### The bulk modulus, Debye temperature, density and minimum optical phonon frequency of crystals that contain osmium from calculation

Below are the bulk modulus, Debye temperature, density and minimum optical phonon frequency of 11 crystals that contain osmium, obtained from PET-OMat-S calculations in UPET 0.3.1.

```
crystal    structure  bulk modulus (GPa)  elastic Debye temperature (K)  density (g/cm³)  min. optical phonon at Γ (cm⁻¹)
Pt2Os           Immm              283.20                         320.34           21.273                              100
MnGaPtOs       F-43m              202.06                         303.10           14.748                              124
YOs2ReSi2       Cmmm              213.91                         312.97           11.904                              −45
Mn6PtOsN2     P4/mmm              130.61                         395.59           10.704                               74
Ru3OsSb8        C2/m              117.65                         326.86            9.276                               66
LiAgOs2O6        R32              176.71                         422.94            8.922                               73
Y4MgScOs2       R-3m               78.20                         178.69            7.440                              −60
OsO3       ReO3 type              226.39                         563.31            7.369                              321
CrOsW2O12       Imm2              145.39                         554.30            5.968                               35
CsOs2S6        Fd-3m               63.10                         281.63            5.147                             −116
KOs2S6         Fd-3m               53.41                         277.31            4.574                             −135
```

The lowest density, 4.574 g/cm³, belongs to KOs2S6, and the highest, 21.273 g/cm³, to Pt2Os. Ordered by bulk modulus, the crystals fall roughly into the same order of density. One departure from this trend concerns OsO3 and Mn6PtOsN2. Although the bulk modulus of OsO3 is higher (226.39 GPa versus 130.61 GPa), its density is lower (7.369 g/cm³ versus 10.704 g/cm³). A mean density of 15.575 g/cm³ is found for the 3 crystals that contain platinum, compared with 7.575 g/cm³ for all others. Where the table reports a negative phonon frequency, the mode is in fact imaginary, and the structure cannot be stable in this arrangement.